The table lists formation energy, minimum optical phonon frequency and maximum zone-centre phonon frequency without LO shift for 7 crystals of four elements, calculated with MACE-MPA-0+D3(BJ) in MACE 0.3.16.

| crystal | structure | formation energy (eV/atom) | min. optical phonon at Γ (cm⁻¹) | max. phonon at Γ, no LO shift (cm⁻¹) |
|---|---|---|---|---|
| CaHf2PbO6 | P4/mmm | -3.1210 | -192.3 | 834.34 |
| KScTi2O6 | Amm2 | -3.0918 | -28.5 | 814.30 |
| Li2HfTeO6 | R3 | -2.3982 | 152.7 | 779.96 |
| Y6ZnSiN8 | Pm | -1.3665 | -166.3 | 776.65 |
| ZrHfPb2O6 | P4mm | -2.7067 | -71.1 | 748.45 |
| K2BiSbO4 | C2 | -1.6801 | 74.3 | 566.46 |
| Cs2BaPbI6 | P4/mmm | -1.5995 | -29.9 | 150.19 |

Y6ZnSiN8 has the highest formation energy, at -1.3665 eV/atom. CaHf2PbO6 has the lowest, at -3.1210 eV/atom. A higher maximum zone-centre phonon frequency without LO shift mostly goes with a lower formation energy in this table.

Y6ZnSiN8 and K2BiSbO4 do not follow this tendency. Y6ZnSiN8 has the higher maximum zone-centre phonon frequency without LO shift (776.65 cm⁻¹ against 566.46 cm⁻¹), but its formation energy is higher (-1.3665 eV/atom against -1.6801 eV/atom). Of the crystals listed, 3 contain hafnium. Their mean formation energy is -2.7420 eV/atom, against -1.9345 eV/atom for the others. Li2HfTeO6 and Y6ZnSiN8 are nearly matched in maximum zone-centre phonon frequency without LO shift, at 779.96 cm⁻¹ and 776.65 cm⁻¹. Their formation energy values, -2.3982 eV/atom and -1.3665 eV/atom, are not. Table note: a negative phonon frequency is an imaginary frequency. Its presence means the structure is not stable in this form.